Using VASP, the c-axis lattice thermal conductivity at 300 K, elastic constant C11 and minimum direct gap of 6 crystals of three elements were calculated with PBEsol. The results are tabulated below.

```
crystal  structure  c-axis lattice thermal conductivity at 300 K (W/(m K))  C11 (GPa)  minimum direct gap (eV)
BPSe4          I-4                                                       7         58                      1.5
ZnGeN2       I-42d                                                      69        260                      1.6
Al4AsP3        R3m                                                      27        151                      2.1
Na6SeS2     I4/mmm                                                       2         51                      2.2
MgSnO3         R-3                                                      13        289                      2.9
AlNO4          I-4                                                       6        100                      6.5
```

The highest elastic constant C11 in the table is found for MgSnO3 (289 GPa), the lowest for Na6SeS2 (51 GPa). Where the elastic constant C11 is higher, the c-axis lattice thermal conductivity at 300 K is usually higher too. Not all crystals follow this pattern. For MgSnO3, the elastic constant C11 is 289 GPa and thus higher than the 260 GPa of ZnGeN2, while the c-axis lattice thermal conductivity at 300 K of MgSnO3 (13 W/(m K)) is lower than that of ZnGeN2 (69 W/(m K)).